Crystals of space group I-4: minimum direct gap and formation energy

For 11 crystals of space group I-4, we calculated the minimum direct gap and formation energy with PBEsol as implemented in Quantum ESPRESSO 7.5. The column for mean atomic mass is derived from the formula, not from the calculations.

```
crystal     minimum direct gap (eV)  formation energy (eV/atom)  mean atomic mass (u)
GaNO4                          5.02                       -0.67                    25
BaSrW2O8                       4.48                       -2.68                    60
Zr2TiSiO8                      3.44                       -3.27                    32
SiPbO4                         2.30                       -1.65                    50
Zn2InPN4                       1.88                       -0.39                    42
KLaAu4O8                       1.67                       -1.06                    78
YGaIn2N4                       1.24                       -0.51                    56
Ga2HgSe4                       0.92                       -0.49                    94
LiIn2AgSe4                     0.76                       -0.60                    83
CdCu2SiSe4                     0.39                       -0.34                    73
MoSnS4                         0.27                       -0.30                    57
```

- The minimum direct gap mostly decreases as the formation energy increases, so a higher formation energy usually means a smaller minimum direct gap.
- The tendency does not hold for Zn2InPN4 and LiIn2AgSe4. Although Zn2InPN4 has a higher formation energy, -0.39 eV/atom compared with -0.60 eV/atom, its minimum direct gap of 1.88 eV is larger than the 0.76 eV of LiIn2AgSe4.
- A further exception is found for GaNO4 relative to Zr2TiSiO8. Its formation energy of -0.67 eV/atom is higher than the value of -3.27 eV/atom for Zr2TiSiO8. Its minimum direct gap, however, is larger, at 5.02 eV compared with 3.44 eV.
- A mean formation energy of -1.87 eV/atom is found for the 5 crystals that contain oxygen, while the other crystals average -0.44 eV/atom.